The table below lists the change in volume per atom and distance to the site's neighbours of 16 point defects in crystals that contain selenium, all calculated with PBE+D3(BJ) in GPAW.

| crystal | crystal structure | defect | change in volume (%) | mean distance to neighbours (Å) |
|---|---|---|---|---|
| HfSeS | Pm | 25% As | -1.479 | 2.72 |
| W2SeS3 | R3m | F-doped, cell of 24 atoms | -1.402 | 2.33 |
| AlGaSeS | P3m1 | Zn-doped, cell of 32 atoms | -1.340 | 2.37 |
| Se | P3_221 | 3.7% P | -1.197 | 2.32 |
| GaIn3Se3S | P3m1 | Zn-doped, cell of 32 atoms | -1.052 | 2.52 |
| GaIn3TeSe3 | P3m1 | Sb-doped, cell of 32 atoms | -0.494 | 2.61 |
| WTeSe | P3m1 | V-doped, cell of 36 atoms | -0.466 | 2.51 |
| ZrHf2Se6 | P-3m1 | S-doped, cell of 36 atoms | -0.394 | 2.55 |
| Sn3Se4S2 | P3m1 | Hf-doped, cell of 36 atoms | -0.337 | 2.68 |
| GaInSe2 | P-3m1 | 25% Pb, −1.2% biaxial strain in the (0001) plane | 0.307 | 2.88 |
| ZrHfSnSe6 | P3m1 | Sb-doped, cell of 36 atoms | 0.581 | 2.94 |
| HfSnSe2S2 | P3m1 | Bi-doped, cell of 24 atoms | 1.659 | 2.76 |
| PtSeS | P2/m | 25% Sb | 2.544 | 2.65 |
| Al2Se2BrCl | Pmm2 | 25% Sb, −1.2% biaxial strain in the (001) plane | 3.137 | 2.68 |
| Sb2Te2Se | Cm | 25% I | 3.349 | 3.23 |
| Pt2Se3S | P3m1 | 16.7% I | 5.477 | 2.78 |

Sb2Te2Se with 25% I has the largest distance to the site's neighbours in the table, at 3.23 Å, and Se with 3.7% P has the smallest distance to the site's neighbours, at 2.32 Å. On the whole, the change in volume per atom rises with the distance to the site's neighbours. One departure concerns HfSeS with 25% As and V-doped WTeSe. With 2.72 Å, HfSeS with 25% As has a larger distance to the site's neighbours than V-doped WTeSe with 2.51 Å, but its change in volume per atom is smaller: -1.479 % compared with -0.466 %. Bi-doped HfSnSe2S2 and Pt2Se3S with 16.7% I have almost the same distance to the site's neighbours (2.76 Å and 2.78 Å) but a clearly different change in volume per atom: 1.659 % against 5.477 %.